Scope: 14 crystals of three elements. Quantities: densities of states near the Fermi level. Method: rSCAN, run in GPAW 26.7.0. The crystal structures were relaxed beforehand with a different method, PBEsol. The column for mean atomic mass follows directly from each formula and involves no calculation of the crystal.

| crystal | structure | DOS within 0.2 eV of the Fermi level (states/eV per atom) | mean atomic mass (u) |
|---|---|---|---|
| Cu3AuGe4 | P2/m | 0.323 | 84.8 |
| Si3Sn2C | Imm2 | 0.114 | 55.6 |
| TaGaNi2 | Heusler | 0.506 | 92.0 |
| Li2CuSb | P6_3/mmc | 0.074 | 49.8 |
| Li2CuP | P6_3/mmc | 0.083 | 27.1 |
| LiPtF6 | R-3 | 0.974 | 39.5 |
| CeIr2P2 | P4/nmm | 0.598 | 117.3 |
| SrFe2P2 | I4/mmm | 0.465 | 52.3 |
| BiSbSe3 | C2/m | 0.059 | 113.5 |
| AgPbB | P6_3/mmc | 0.188 | 108.6 |
| BaLi2Ga2 | I4/mmm | 0.344 | 58.1 |
| CrFeB8 | P2/m | 0.114 | 19.4 |
| Nb3Al2Mo3 | R32 | 0.903 | 77.6 |
| RbLi4La | P6/mmm | 0.801 | 42.0 |

No clear relation between the mean atomic mass and the density of states near the Fermi level is apparent in these data. The density of states near the Fermi level ranges from 0.059 states/eV per atom for BiSbSe3 to 0.974 states/eV per atom for LiPtF6.